## Calculated values of band gap and effective hole mass for crystals of four elements

The table below lists the band gap and effective hole mass of 6 crystals of four elements, as they were calculated with r2SCAN in GPAW. The mean atomic mass was not a result of the calculations. It followed directly from the formula.

\begin{tabular}{lrrr}
\hline
crystal & band gap (eV) & mean atomic mass (u) & hole mass (mₑ) \\
\hline
TiSi2GeO8 (P3m1) & 4.9 & 25.39 & 1.9 \\
LaTaPb2O6 (Fm-3m) & 2.0 & 83.03 & 0.5 \\
GaInCdSe4 (I-4) & 1.7 & 87.55 & 0.3 \\
Al2GaBAs4 (Pmm2) & 1.1 & 54.27 & 0.2 \\
MgSc2PbO6 (Imm2) & 1.0 & 41.74 & 1.2 \\
Al2GaIn3As6 (Pm) & 0.7 & 76.47 & 0.1 \\
\hline
\end{tabular}

Crystals with a larger effective hole mass tended to have a larger band gap as well. An exception was found in MgSc2PbO6 and GaInCdSe4. Although the effective hole mass was larger for MgSc2PbO6 (1.2 mₑ) than for GaInCdSe4 (0.3 mₑ), the band gap of MgSc2PbO6 was smaller: 1.0 eV against 1.7 eV. The 3 crystals that contain oxygen had a mean band gap of 2.6 eV, the others one of 1.2 eV. The values of the band gap spanned the range between Al2GaIn3As6, with 0.7 eV, and TiSi2GeO8, with 4.9 eV.

Whether every one of these crystals could be made was not settled by such calculations. Some were known only on paper.